**Maximum atomic spin moments of crystals of space group P-31m that contain oxygen**

This table gives maximum atomic spin moments for 11 crystals of space group P-31m that contain oxygen. Calculations done in VASP at the r2SCAN level. Crystal structures: relaxed with PBE+U first. The values here were calculated on those. Mean atomic mass was taken from the chemical formula. No calculation involved.

| crystal | mean atomic mass (u) | max. spin moment of an atom (μB) |
|---|---|---|
| K2Fe2Si2O7 | 27.54 | 3.7 |
| Na2Mn2Ge2O7 | 31.78 | 4.5 |
| K2Mn2Ge2O7 | 34.26 | 4.5 |
| K2Ni2Ge2O7 | 34.83 | 1.7 |
| Rb2V4O7 | 37.44 | 1.9 |
| Rb2Cr2Ni2O7 | 38.79 | 1.8 |
| Rb2Mn2Ge2O7 | 41.39 | 4.5 |
| Cs2Fe2Si2O7 | 41.97 | 3.7 |
| Cs2Mn2Ge2O7 | 48.69 | 4.6 |
| Ni3Ag2Pb2O6 | 69.40 | 1.3 |
| Mn2Au5O6 | 91.59 | 3.8 |

Mean atomic mass shows no clear dependence on maximum atomic spin moment in these rows. Largest value of maximum atomic spin moment is for Cs2Mn2Ge2O7 (4.6 μB). Smallest is for Ni3Ag2Pb2O6 (1.3 μB). 3 crystals contain nickel. Their mean maximum atomic spin moment is 1.6 μB. The others average 3.9 μB. Not all of these crystals may be possible to make. Calculations of this kind cannot tell. Some are only known on paper.